## Results for crystals of space group P3m1 that contain sulfur: mean nearest-neighbour distance and density

This table contains mean nearest-neighbour distance and density of 14 crystals of space group P3m1 that contain sulfur. The values come from PBE+D3(BJ) calculations run in VASP 6.6.1. The column for mean atomic mass is computed from the formula alone.

| crystal | mean atomic mass (u) | mean nearest-neighbour distance (Å) | density (g/cm³) |
|---|---|---|---|
| Ti2NbReS8 | 53 | 2.422 | 4.8 |
| Zn3In2S6 | 56 | 2.375 | 4.4 |
| TiPtMo2S8 | 58 | 2.407 | 5.4 |
| TiSn4SeS9 | 59 | 2.556 | 4.5 |
| NbSn3SeS7 | 63 | 2.593 | 4.9 |
| Ti2Mo2Se5S3 | 65 | 2.473 | 5.6 |
| VWSeS3 | 68 | 2.397 | 6.5 |
| MoSnSe2S2 | 73 | 2.554 | 5.8 |
| ZrSnTeSeS2 | 80 | 2.664 | 5.4 |
| Mo4Se7S | 81 | 2.507 | 6.9 |
| ZrHf2Se3S3 | 87 | 2.600 | 6.3 |
| Zr4Te3Se3S2 | 87 | 2.704 | 5.7 |
| Sn5Se9S | 89 | 2.713 | 5.9 |
| ZrW3Se5S3 | 94 | 2.509 | 7.9 |

Where the mean atomic mass is higher, the density is usually higher too. Compared with VWSeS3, Zr4Te3Se3S2 has a higher mean atomic mass (87 u against 68 u) but a lower density (5.7 g/cm³ against 6.5 g/cm³), contrary to the tendency. Its heavier atoms would make Zr4Te3Se3S2 denser than VWSeS3 if both packed equally tightly. They do not: the volume per atom of Zr4Te3Se3S2 is 25.266 Å³, that of VWSeS3 17.492 Å³, and this is what makes Zr4Te3Se3S2 the less dense crystal. The 11 crystals that contain selenium have a mean density of 5.9 g/cm³. For the others the mean is 4.9 g/cm³.

Some of these crystals exist only on paper, and calculations of this kind cannot show whether all of them can be made.